Calculated distance to the site's neighbours and change in volume per atom of point defects in crystals that contain nitrogen

This table holds distance to the site's neighbours and change in volume per atom for 9 point defects in crystals that contain nitrogen. The calculations used PBE as implemented in VASP.

| crystal | crystal structure | defect | mean distance to neighbours (Å) | change in volume (%) |
|---|---|---|---|---|
| Si2GeN4 | Pm | Ga-doped, cell of 28 atoms | 1.87 | 0.9 |
| ZnSnN2 | R3m | Al-doped, cell of 28 atoms | 1.93 | -3.2 |
| Al2Ga2P3N | C2 | O-doped, cell of 32 atoms | 2.12 | 1.2 |
| ZrHf3N4 | Pm-3m | 6.25% C | 2.26 | 0.5 |
| WMoN2 | P-6m2 | 12.5% O, +1% biaxial strain in the (0001) plane | 2.35 | 2.6 |
| Ta2Nb3N5 | C2 | 10% As | 2.42 | 6.4 |
| ZrN | rock salt | 6.25% P | 2.46 | 3.3 |
| Ca2InN | Cmcm | 12.5% C | 2.52 | 1.0 |
| InN | zinc blende | 25% S | 2.58 | 15.5 |

- In most cases, the crystal with the larger distance to the site's neighbours also has the larger change in volume per atom.
- Not all crystals follow this. Ca2InN with 12.5% C has a larger distance to the site's neighbours than WMoN2 with 12.5% O, 2.52 Å against 2.35 Å. Its change in volume per atom, 1.0 %, is still smaller than the 2.6 % of WMoN2 with 12.5% O.
- The largest distance to the site's neighbours is found for InN with 25% S (2.58 Å), the smallest distance to the site's neighbours for Ga-doped Si2GeN4 (1.87 Å).